### Band gaps for a set of crystals that contain gallium

With TASK in VASP 6.6.1, the band gaps were calculated for 17 crystals that contain gallium. The table collects the results. For the crystal structures, a prior relaxation with HSE06 was used. Mean atomic masses are derived from the formulas and do not come from the calculations.

```
crystal       structure  band gap (eV)  mean atomic mass (u)
GaHO2              Pnma          5.546                 25.68
LiGaO2             R-3m          5.067                 27.17
GaSiO3            P-31m          5.606                 29.16
KGaO2              R-3m          5.397                 35.20
Al4GaAsP4            Cm          2.377                 37.65
GaAsO3              R3m          4.320                 38.53
InGaZnO4            R3m          2.705                 44.85
LaGaO3             R-3c          5.452                 51.33
Ga3AsN2          Cmc2_1          2.364                 52.02
Ba2NbGaO6        P4/mmm          1.441                 53.33
GaInCu2S4           I-4          1.390                 54.98
GaCdCuS3             Cm          1.259                 56.98
LuGaO3             R-3c          5.824                 58.54
ZnGa2SiAs4        I-42m          1.703                 66.57
GaAs           wurtzite          1.508                 72.32
GaInAsP            Pmm2          1.351                 72.61
Ga3CuAsPTe2  I2_12_12_1          0.855                 79.23
```

The largest band gap in the table belongs to LuGaO3, at 5.824 eV, and the smallest to Ga3CuAsPTe2, at 0.855 eV. Across the table, a lower mean atomic mass is mostly found in crystals whose band gap is larger. Against this tendency, LuGaO3 has a larger band gap than Al4GaAsP4 (5.824 eV against 2.377 eV) but a higher mean atomic mass (58.54 u against 37.65 u). A mean band gap of 4.595 eV is found for the 9 crystals that contain oxygen, and one of 1.601 eV for all others.